### Calculated electron affinity, minimum direct gap and ionisation energy of films that contain antimony

We calculated the electron affinity, minimum direct gap and ionisation energy of 7 films that contain antimony with PBE+D3(BJ), using CP2K, and collected the results in the table below. For the structures, we relied on a prior relaxation with PBE.

| crystal | crystal structure | film | electron affinity (eV) | minimum direct gap (eV) | ionisation energy (eV) |
|---|---|---|---|---|---|
| Ga2InSb3(010) | Imm2 | 13.5 Å | 4.0 | 0.5 | 4.465 |
| Al3Ga2Sb5(010) | Cm | 8.8 Å | 4.0 | 1.0 | 4.791 |
| GaAlSb2(11-20) | R3m | 8.8 Å | 4.0 | 1.0 | 4.688 |
| Al3SbAsP(010) | Imm2 | 8.2 Å | 4.3 | 1.2 | 5.032 |
| KSbS2(001) | C2/c | 5.9 Å | 3.5 | 1.5 | 4.964 |
| AlInSbN(11-20) | R3m | 3.9 Å | 3.7 | 1.6 | 5.197 |
| NaSbO3(10-11) | R-3 | 13.5 Å | 4.6 | 1.7 | 6.307 |

There is a tendency for a larger minimum direct gap to come with a higher ionisation energy, with some exceptions. One exception is KSbS2(001) compared with Al3SbAsP(010): KSbS2(001) has the larger minimum direct gap of the two (1.5 eV against 1.2 eV), yet its ionisation energy is lower (4.964 eV against 5.032 eV). If we take only the 3 crystals that contain gallium, the mean minimum direct gap is 0.8 eV. For the rest it is 1.5 eV.